Gallium-doped crystals that contain germanium, calculated change in volume per atom, substitution energy and distance to the site's neighbours

For 11 gallium-doped crystals that contain germanium, the change in volume per atom, substitution energy and distance to the site's neighbours were calculated with PBEsol in VASP and are given in the table.

```json
[
  {"crystal": "ZnGeO3", "crystal structure": "R3c", "defect": "Ga-doped, cell of 40 atoms", "change in volume (%)": 1.9, "substitution energy (eV)": 0.13, "mean distance to neighbours (Å)": 1.95},
  {"crystal": "BeGeAs2", "crystal structure": "R3m", "defect": "Ga-doped, cell of 28 atoms", "change in volume (%)": -0.1, "substitution energy (eV)": -0.28, "mean distance to neighbours (Å)": 2.44},
  {"crystal": "Co4Si3Ge", "crystal structure": "R3", "defect": "Ga-doped, cell of 32 atoms", "change in volume (%)": 0.1, "substitution energy (eV)": -0.09, "mean distance to neighbours (Å)": 2.56},
  {"crystal": "Si3Ge", "crystal structure": "Pmma", "defect": "Ga-doped, cell of 32 atoms", "change in volume (%)": 0.4, "substitution energy (eV)": 0.58, "mean distance to neighbours (Å)": 2.39},
  {"crystal": "Mg2TiGeO6", "crystal structure": "R3", "defect": "Ga-doped, cell of 40 atoms", "change in volume (%)": 0.0, "substitution energy (eV)": 5.81, "mean distance to neighbours (Å)": 2.00},
  {"crystal": "CoGe", "crystal structure": "P2_13", "defect": "Ga-doped, cell of 32 atoms", "change in volume (%)": 0.0, "substitution energy (eV)": -0.14, "mean distance to neighbours (Å)": 2.63},
  {"crystal": "Si2GeN4", "crystal structure": "Cc", "defect": "Ga-doped, cell of 28 atoms", "change in volume (%)": 0.8, "substitution energy (eV)": 0.80, "mean distance to neighbours (Å)": 1.89},
  {"crystal": "GeC3O8", "crystal structure": "C2", "defect": "Ga-doped, cell of 24 atoms", "change in volume (%)": 15.6, "substitution energy (eV)": -1.51, "mean distance to neighbours (Å)": 1.82},
  {"crystal": "Si5Ge3", "crystal structure": "R3m", "defect": "Ga-doped, cell of 32 atoms", "change in volume (%)": 0.4, "substitution energy (eV)": 0.39, "mean distance to neighbours (Å)": 2.39},
  {"crystal": "Nb3Ge", "crystal structure": "Pm-3n", "defect": "Ga-doped, cell of 32 atoms", "change in volume (%)": 0.2, "substitution energy (eV)": 0.53, "mean distance to neighbours (Å)": 2.87},
  {"crystal": "Ge2SiN4", "crystal structure": "spinel", "defect": "Ga-doped, cell of 28 atoms", "change in volume (%)": 0.5, "substitution energy (eV)": 0.94, "mean distance to neighbours (Å)": 2.04}
]
```

Where the change in volume per atom is larger, the distance to the site's neighbours is mostly smaller. Ga-doped Nb3Ge goes against this: its change in volume per atom is larger than that of Ga-doped BeGeAs2 (0.2 % against −0.1 %), yet its distance to the site's neighbours is larger (2.87 Å against 2.44 Å).

Ga-doped Si3Ge and Ga-doped Mg2TiGeO6 also break the trend. Ga-doped Si3Ge has the larger change in volume per atom, 0.4 % against 0.0 %, yet its distance to the site's neighbours is larger than that of Ga-doped Mg2TiGeO6, 2.39 Å against 2.00 Å. Mean change in volume per atom: 5.8 % for the 3 crystals that contain oxygen, 0.3 % for the rest. Of all entries, Ga-doped GeC3O8 has the largest change in volume per atom, at 15.6 %, and Ga-doped BeGeAs2 the smallest, at −0.1 %. Only neutral defects are considered, and atoms are taken from or given to the pure elements.